## Mean nearest-neighbour distance and surface energy for films with (100) faces

This data set lists the mean nearest-neighbour distance and surface energy of 9 films with (100) faces. All values were calculated with PET-OMat-S in UPET 0.3.1.

```json
[
  {"crystal": "TiSi(100)", "crystal structure": "Cmmm", "film": "10.9 Å", "mean nearest-neighbour distance (Å)": 2.622, "surface energy (J/m²)": 1.488},
  {"crystal": "TiO2(100)", "crystal structure": "C2/m", "film": "17.6 Å", "mean nearest-neighbour distance (Å)": 1.858, "surface energy (J/m²)": 0.738},
  {"crystal": "Hf2Al3(100)", "crystal structure": "Fdd2", "film": "9.5 Å", "mean nearest-neighbour distance (Å)": 2.731, "surface energy (J/m²)": 1.740},
  {"crystal": "ZrFePdSi2(100)", "crystal structure": "I-4m2", "film": "7.7 Å", "mean nearest-neighbour distance (Å)": 2.398, "surface energy (J/m²)": 1.905},
  {"crystal": "V2Al5(100)", "crystal structure": "P4/mbm", "film": "4.5 Å", "mean nearest-neighbour distance (Å)": 2.592, "surface energy (J/m²)": 1.925},
  {"crystal": "Rb2SnO2(100)", "crystal structure": "P2_12_12_1", "film": "5.9 Å", "mean nearest-neighbour distance (Å)": 2.360, "surface energy (J/m²)": 0.060},
  {"crystal": "AlIn2Sb3(100)", "crystal structure": "I-4m2", "film": "9.1 Å", "mean nearest-neighbour distance (Å)": 2.782, "surface energy (J/m²)": 0.402},
  {"crystal": "TiMo6(100)", "crystal structure": "C2/m", "film": "8.9 Å", "mean nearest-neighbour distance (Å)": 2.579, "surface energy (J/m²)": 2.966},
  {"crystal": "NbAl2Ni(100)", "crystal structure": "I-4m2", "film": "7.6 Å", "mean nearest-neighbour distance (Å)": 2.522, "surface energy (J/m²)": 1.718}
]
```

The largest mean nearest-neighbour distance in the table belongs to AlIn2Sb3(100) (2.782 Å), and the smallest to TiO2(100) (1.858 Å). Sorting by surface energy does not bring the values of mean nearest-neighbour distance into any recognisable order.